This section reports calculated values of the bulk modulus and mean nearest-neighbour distance for 9 crystals of space group C2/m. All calculations were carried out in SevenNet at the SevenNet-0 level. Not all of these crystals need exist in practice. Calculations of this kind cannot show whether they can be made, and some exist only on paper.

| crystal | bulk modulus (GPa) | mean nearest-neighbour distance (Å) |
|---|---|---|
| Hf3Ta9In10 | 123 | 2.87 |
| HfNb5N6 | 303 | 2.19 |
| Zr3Hf2Ti2N7 | 276 | 2.20 |
| Al4SnO8 | 152 | 1.84 |
| Al4SiO8 | 177 | 1.78 |
| HfW3Mo2N6 | 369 | 2.17 |
| Al4GeO8 | 165 | 1.81 |
| ZrTaAlC3 | 235 | 2.22 |
| HfTi6N7 | 283 | 2.12 |

Among the entries, HfW3Mo2N6 has the highest bulk modulus, at 369 GPa, and Hf3Ta9In10 has the lowest bulk modulus, at 123 GPa. The bulk modulus and the mean nearest-neighbour distance do not appear to be related in any systematic way for these crystals. Averaged over the 4 crystals that contain nitrogen, the bulk modulus is 308 GPa. The average for the other crystals is 170 GPa.